Here, 18 crystals that contain chromium are listed with their maximum atomic spin moment, formation energy and volume per atom. Each value was computed with PBE+U in VASP.

```
crystal      structure  max. spin moment of an atom (μB)  formation energy (eV/atom)  volume per atom (Å³)
Gd3CrSb5      P6_3/mcm                              6.91                      -0.657                  25.9
CsRbCrF6          Cmcm                              2.01                      -2.978                  18.5
Cs2LiCrF6        P-3m1                              2.91                      -3.140                  18.2
BaNaCrO3          Cmce                              2.97                      -2.216                  18.0
EuCrSi3         P6_3mc                              6.66                      -0.319                  17.3
BaCr2F10          Fmm2                              2.02                      -3.071                  16.9
NbCrCuO4        C222_1                              3.67                      -2.150                  16.0
KCrIn2F10         Pmma                              2.92                      -2.939                  14.6
SrCa3CrO6         C2/c                              2.06                      -2.922                  13.5
MnCrO4            Cmcm                              4.55                      -1.882                  13.5
Na2CrCoF7         C2/m                              2.94                      -2.885                  13.2
NbCr2O6           Aea2                              2.74                      -2.353                  12.8
Ca4CrO6           C2/c                              2.05                      -2.986                  12.7
Cr4CdO9           P4/n                              2.29                      -1.749                  12.5
YCr3CuO8          P3m1                              2.66                      -2.242                  11.9
Ca6CrCo3O12        R32                              2.92                      -2.518                  11.3
ZnCr3Fe8O16      P-4m2                              4.27                      -1.727                  11.3
Li3Cr3FeO8         P-1                              4.27                      -2.198                   9.8
```

When the formation energy is higher, the maximum atomic spin moment is usually larger too. Comparing Cr4CdO9 and Na2CrCoF7 shows an exception. The formation energy is higher for Cr4CdO9 (-1.749 eV/atom) than for Na2CrCoF7 (-2.885 eV/atom). The maximum atomic spin moment, however, is smaller for Cr4CdO9 (2.29 μB) than for Na2CrCoF7 (2.94 μB). The mean formation energy differs between two groups. It is -3.003 eV/atom for the 5 crystals that contain fluorine. It is -1.994 eV/atom for the others. The formation energy ranges from -3.140 eV/atom for Cs2LiCrF6 to -0.319 eV/atom for EuCrSi3.